Using LAMMPS with EAM, we computed lattice parameter c and mean nearest-neighbour distance for 8 crystals of the NiAs type. The values follow.

| crystal | c (Å) | mean nearest-neighbour distance (Å) |
|---|---|---|
| AgPt | 9.4558 | 2.74 |
| CoAg | 8.8722 | 2.72 |
| FePd | 8.6722 | 2.66 |
| NiPd | 8.5983 | 2.64 |
| CoPd | 8.5559 | 2.64 |
| CoPt | 8.4496 | 2.61 |
| CoCu | 8.2607 | 2.52 |
| CoNi | 8.1423 | 2.50 |

AgPt shows the largest mean nearest-neighbour distance here (2.74 Å), while CoNi shows the smallest (2.50 Å). Broadly, a crystal with a larger lattice parameter c also has a larger mean nearest-neighbour distance. The series CoNi 2.50 Å, CoPd 2.64 Å, CoPt 2.61 Å gives a mean nearest-neighbour distance that rises at some steps and falls at others.